For 8 crystals of three elements, the maximum atomic spin moments were calculated with r2SCAN, using VASP 6.6.1, and the results are collected in the table. No calculation enters the mean atomic mass, which follows from the composition given by each formula.

```
crystal            max. spin moment of an atom (μB)  mean atomic mass (u)
MnCoSn4 (I422)                                  3.4                 98.12
Co3Rh2Ir (Cm)                                   2.1                 95.81
FeNi2Sb (Heusler)                               3.1                 73.75
Co4NiGe (P-6m2)                                 1.9                 61.18
MnCdS2 (P-3m1)                                  4.4                 57.87
La2FeO4 (Fmmm)                                  3.5                 56.81
CrAgS2 (R3m)                                    3.0                 56.00
NbCrN2 (P4/mmm)                                 3.1                 43.23
```

The mean atomic mass and the maximum atomic spin moment show no clear relation in this table.